The following table contains mean nearest-neighbour distance and minimum direct gap for 6 films with (101) faces. The values were calculated with the unnamed code at the r2SCAN+D3(BJ) level.

```
crystal        crystal structure                     film  mean nearest-neighbour distance (Å)  minimum direct gap (eV)
Zr5Se2O8(101)                  –  15 Å, Se at the surface                                 2.18                    1.641
Zr5S2O8(101)                   –   15 Å, S at the surface                                 2.16                    2.580
ZrO2(101)               P4_2/nmc                    5.9 Å                                 2.09                    4.461
SnO2(101)                 rutile                   10.8 Å                                 2.02                    1.338
SiO2(101)                 rutile                    9.0 Å                                 1.68                    4.936
BeO(101)                P4_2/mnm                    7.0 Å                                 1.54                    6.164
```

The mean nearest-neighbour distance ranges from 1.54 Å for BeO(101) to 2.18 Å for Zr5Se2O8(101). The minimum direct gap is mostly smaller where the mean nearest-neighbour distance is larger. This tendency is not followed by Zr5S2O8(101) and SnO2(101). Although Zr5S2O8(101) has the larger mean nearest-neighbour distance (2.16 Å against 2.02 Å), its minimum direct gap is larger (2.580 eV against 1.338 eV).